Calculated with revPBE in VASP 6.6.1, the density, band gap and mean nearest-neighbour distance of 10 crystals that contain selenium are listed here. The mean atomic masses are fixed by the formulas and were not calculated.

| crystal | density (g/cm³) | mean atomic mass (u) | band gap (eV) | mean nearest-neighbour distance (Å) |
|---|---|---|---|---|
| SnPb2SeS2 (P3m1) | 6.68 | 113 | 0.37 | 2.96 |
| Hg2PbSe2S (P-3m1) | 8.55 | 133 | 0.00 | 2.93 |
| Cd2PbSe2S (P-3m1) | 6.81 | 104 | 0.32 | 2.90 |
| MgPb2SeS2 (P3m1) | 6.33 | 97 | 0.71 | 2.87 |
| GePb2SeS2 (P3m1) | 6.54 | 105 | 0.67 | 2.84 |
| Mg2PbSe2S (P-3m1) | 5.30 | 74 | 1.19 | 2.81 |
| ZrSe (NiAs type) | 6.95 | 85 | 0.00 | 2.77 |
| Zn2PbSe2S (P-3m1) | 6.61 | 88 | 0.00 | 2.75 |
| MgCd3Se4 (Amm2) | 4.69 | 85 | 0.94 | 2.67 |
| Mg4Te2SeS (P3m1) | 3.19 | 58 | 1.79 | 2.64 |

- At the ends of the density range stand Mg4Te2SeS, with 3.19 g/cm³, and Hg2PbSe2S, with 8.55 g/cm³.
- A higher density tends to go with a smaller band gap, with some exceptions.
- Cd2PbSe2S and Zn2PbSe2S go against this tendency. The density of Cd2PbSe2S is 6.81 g/cm³ and that of Zn2PbSe2S is 6.61 g/cm³, but the band gap of Cd2PbSe2S, 0.32 eV, is larger than that of Zn2PbSe2S, 0.00 eV.

Calculated band gaps at the revPBE level are usually smaller than measurements. revPBE usually gives volumes slightly larger than measured, and so densities slightly too low.